Below are the substitution energy, distance to the site's neighbours and change in volume per atom of 6 antimony-doped crystals that contain sulfur, each calculated with r2SCAN using VASP.

```
crystal      crystal structure                      defect  substitution energy (eV)  mean distance to neighbours (Å)  change in volume (%)
Cd3Se2S                  P-3m1  Sb-doped, cell of 24 atoms                     2.396                            2.887                   3.1
Cd3Hg3Te4S2                 Pm  Sb-doped, cell of 24 atoms                     1.380                            2.751                  -0.6
Cd2SeS                    P3m1  Sb-doped, cell of 36 atoms                     2.482                            2.748                   1.1
Zn2CdS3                   P3m1  Sb-doped, cell of 24 atoms                     3.155                            2.698                   1.2
SnSeS                     Imma  Sb-doped, cell of 24 atoms                     0.997                            2.675                   0.0
ZnHgS2                     R3m  Sb-doped, cell of 28 atoms                     3.002                            2.674                   3.2
```

On the whole, the substitution energy follows the change in volume per atom: a larger change in volume per atom mostly comes with a higher substitution energy. I note an exception in Sb-doped Cd3Se2S and Sb-doped Cd2SeS. The change in volume per atom is 3.1 % for Sb-doped Cd3Se2S and 1.1 % for Sb-doped Cd2SeS, and the substitution energy is 2.396 eV and 2.482 eV, so the substitution energy of Sb-doped Cd3Se2S is lower.

I treat the defects as neutral, with energies for exchange of atoms with the pure elements.